## Point defects in crystals that contain selenium: substitution energy and distance to the site's neighbours

Here we compare 9 point defects in crystals that contain selenium. For each one the table gives the substitution energy and distance to the site's neighbours. The values come from PBE+D3(BJ) calculations in GPAW.

| crystal | crystal structure | defect | substitution energy (eV) | mean distance to neighbours (Å) |
|---|---|---|---|---|
| In2SeS | P-6m2 | Bi-doped, cell of 32 atoms | 2.040 | 2.920 |
| MoSeS | P-3m1 | Sb-doped, −3% biaxial strain in the (0001) plane, cell of 24 atoms | 5.749 | 2.642 |
| Ga3InSe3S | P3m1 | Cl-doped, cell of 32 atoms | 0.518 | 2.613 |
| Ga2In2TeSe3 | P3m1 | As-doped, cell of 32 atoms | 1.443 | 2.593 |
| InSe | R3m | S-doped, cell of 28 atoms | −0.227 | 2.546 |
| TiSe2 | CdI2 type | Al-doped, cell of 27 atoms | 1.814 | 2.537 |
| WMoSe3S | P3m1 | As-doped, cell of 24 atoms | 1.492 | 2.519 |
| ZrHf3SeS7 | Cm | Nb-doped, cell of 24 atoms | 2.122 | 2.501 |
| Ga4Se3S | P3m1 | Si-doped, cell of 32 atoms | 1.608 | 2.392 |

In this table the substitution energy and the distance to the site's neighbours show no clear relation. Group the crystals. Those that contain indium (4 of them) average 2.668 Å in distance to the site's neighbours. The remaining ones average 2.518 Å. Si-doped Ga4Se3S shows the smallest distance to the site's neighbours, 2.392 Å. Bi-doped In2SeS shows the largest, 2.920 Å.